Here I report calculated surface energy and mean nearest-neighbour distance for 15 films that contain antimony. All values come from PET-OMAD-S calculations carried out in UPET.

| crystal | crystal structure | film | surface energy (J/m²) | mean nearest-neighbour distance (Å) |
|---|---|---|---|---|
| ZnSb2O6(100) | P4_2/mnm | 9.4 Å | 1.16 | 1.9712 |
| GaCdSbSe(11-20) | R3m | 10.8 Å | 0.40 | 2.5311 |
| AlGaSbP(11-20) | R3m | 8.2 Å | 0.62 | 2.4154 |
| Ga3SbAs2(010) | Imm2 | 12.3 Å | 0.65 | 2.4831 |
| GaBSbN(11-20) | P3m1 | 6.9 Å | 0.26 | 1.7776 |
| Ga2SbP(11-20) | R3m | 4.0 Å | 0.48 | 2.3788 |
| In2SbP(11-20) | R-3m | 6.0 Å | 0.60 | 2.7444 |
| Ba2AgSb(110) | Heusler | 5.8 Å | 0.41 | 3.3682 |
| Cu2Sb(001) | P4/nmm | 18.5 Å | 0.50 | 2.5603 |
| YPtSb(110) | half-Heusler | 13.9 Å | 1.28 | 2.7580 |
| TaNbSb2(010) | Imm2 | 9.3 Å | 1.87 | 2.7424 |
| KSbS2(001) | C2/c | 5.8 Å | 0.18 | 2.5923 |
| NaSbO3(11-20) | R-3 | 10.7 Å | 1.06 | 2.0425 |
| Ga3SbAsP(010) | Cm | 4.1 Å | 0.54 | 2.3771 |
| VSbTe4(100) | Pmn2_1 | 7.2 Å | 0.28 | 2.6371 |

The surface energy does not follow the mean nearest-neighbour distance in any clear way here. A nearly identical mean nearest-neighbour distance (2.7444 Å for In2SbP(11-20), 2.7424 Å for TaNbSb2(010)) does not imply a similar surface energy: the values are 0.60 J/m² and 1.87 J/m². The mean nearest-neighbour distance ranges from 1.7776 Å for GaBSbN(11-20) to 3.3682 Å for Ba2AgSb(110).